## Calculated volume per atom and band gap for crystals of space group R3

The table below gives the volume per atom and band gap of 9 crystals of space group R3, calculated with HSE06 in VASP 6.6.1. The mean atomic mass listed here requires no calculation beyond averaging the atomic masses in the formula.

```
crystal,volume per atom (Å³),band gap (eV),mean atomic mass (u)
Al3GaO6,8.758,6.856,25
ScAlGa2O6,9.882,5.585,31
Si3Ge3N8,10.320,4.805,30
Sc3Ga3WO12,10.874,4.912,38
HfZn2SnO6,11.517,4.264,52
BaSrScNbO6,13.508,4.455,46
NaFeSb2O6,14.248,2.947,42
Rh3IrSb4Se4,19.653,1.280,109
RhIr3Sb4Se4,19.724,1.640,124
```

In terms of volume per atom, RhIr3Sb4Se4 (19.724 Å³) and Al3GaO6 (8.758 Å³) mark the two ends of the range. Crystals with a larger volume per atom tend, on the whole, to have a smaller band gap.

Sc3Ga3WO12 and Si3Ge3N8 illustrate an exception: the volume per atom of Sc3Ga3WO12 (10.874 Å³) is larger than that of Si3Ge3N8 (10.320 Å³), but the band gap of Sc3Ga3WO12 (4.912 eV) is larger than that of Si3Ge3N8 (4.805 eV). A mean volume per atom of 17.875 Å³ is found for the 3 crystals that contain antimony, and one of 10.810 Å³ for those that do not.